How crystals of space group Imma differ in volume per atom and density

The table below lists the volume per atom and density of 15 crystals of space group Imma, all calculated with WC in SIESTA.

```
crystal   volume per atom (Å³)  density (g/cm³)
CaLi2                     27.2              1.1
K2Li2TeS                  25.7              2.7
CaCd2                     25.0              5.9
MoSnS4                    22.4              4.2
CaZn2                     20.1              4.7
MgCuAg                    16.4              6.6
HfVMn                     14.7             10.7
SrSnO3                    13.5              6.2
SrHfO3                    13.5              7.7
ZnCdSnO4                  13.0              6.6
ZrNbN2                    11.3              7.8
VMoN                      11.1              8.0
HfNbN2                    11.1             11.2
ZnCdSiO4                  11.0              5.8
TiNbN2                    10.1              7.0
```

Where the density is higher, the volume per atom is mostly smaller. HfVMn and ZnCdSiO4 go against this tendency. HfVMn has the higher density (10.7 g/cm³ against 5.8 g/cm³), yet its volume per atom is larger than that of ZnCdSiO4: 14.7 Å³ compared with 11.0 Å³. More space per atom would normally mean lower density, but HfVMn is denser than ZnCdSiO4 because its atoms are heavier on average, at 94.8 u against 38.6 u.

Not every crystal listed here is guaranteed to be makeable. Calculations of this kind cannot settle that, and some exist only on paper.